### Table of density of states near the Fermi level and net spin moment per atom for crystals of space group Cmmm

The following density of states near the Fermi level and net spin moment per atom of 11 crystals of space group Cmmm were calculated with the unnamed code at the PBEsol level. The formula alone fixes the mean atomic mass, so this column is not a computed result.

| crystal | DOS within 0.2 eV of the Fermi level (states/eV per atom) | net moment per atom (μB) | mean atomic mass (u) |
|---|---|---|---|
| Fe7Ni | 1.15 | 2.2 | 56 |
| Fe5Ni | 1.04 | 1.9 | 56 |
| Mn2Co2N | 0.72 | 1.3 | 48 |
| Co3Ir | 1.38 | 1.2 | 92 |
| Li2FeCl4 | 0.59 | 0.6 | 30 |
| VSbO4 | 0.52 | 0.3 | 39 |
| HfVO4 | 0.58 | 0.2 | 49 |
| TiVO4 | 0.46 | 0.2 | 27 |
| ZrHf2VN4 | 0.39 | 0.1 | 69 |
| VIrO4 | 0.58 | 0.1 | 51 |
| TaRuO4 | 0.64 | 0.0 | 58 |

- Where the net spin moment per atom is larger, the density of states near the Fermi level is mostly higher too.
- VSbO4 and TaRuO4 go against this tendency: VSbO4 has the larger net spin moment per atom (0.3 μB against 0.0 μB), yet its density of states near the Fermi level is lower (0.52 states/eV per atom against 0.64 states/eV per atom).
- The comparison of Fe5Ni with Co3Ir gives one more exception. Although Fe5Ni has the larger net spin moment per atom of the two, 1.9 μB against 1.2 μB, its density of states near the Fermi level of 1.04 states/eV per atom is lower than the 1.38 states/eV per atom found for Co3Ir.